For 8 crystals of two elements, we calculated the volume per atom, formation energy, bulk modulus and maximum zone-centre phonon frequency without LO shift with AM05 as implemented in SIESTA 5.4.2.

\begin{tabular}{lrrrr}
\hline
crystal & volume per atom (Å³) & formation energy (eV/atom) & bulk modulus (GPa) & max. phonon at Γ, no LO shift (cm⁻¹) \\
\hline
WN (WC type) & 10.10 & -0.3912 & 413.5 & 486 \\
InN (zinc blende) & 15.90 & -0.0697 & 123.4 & 441 \\
In2Ni (antifluorite) & 19.23 & -0.0237 & 90.1 & 177 \\
NaCd3 (Cu3Au type) & 21.92 & -0.0150 & 39.8 & 219 \\
YP (rock salt) & 22.03 & -1.6895 & 89.8 & 257 \\
NaSn3 (Cu3Au type) & 26.04 & -0.1232 & 39.3 & 172 \\
Ca3In2 (P4/mbm) & 30.97 & -0.4202 & 32.0 & 190 \\
SrLa (R-3m) & 42.08 & 0.1108 & 21.7 & 112 \\
\hline
\end{tabular}

The bulk modulus mostly decreases as the volume per atom increases, so a larger volume per atom usually means a lower bulk modulus. The tendency does not hold for YP and NaCd3. Although YP has a larger volume per atom, 22.03 Å³ compared with 21.92 Å³, its bulk modulus of 89.8 GPa is higher than the 39.8 GPa of NaCd3.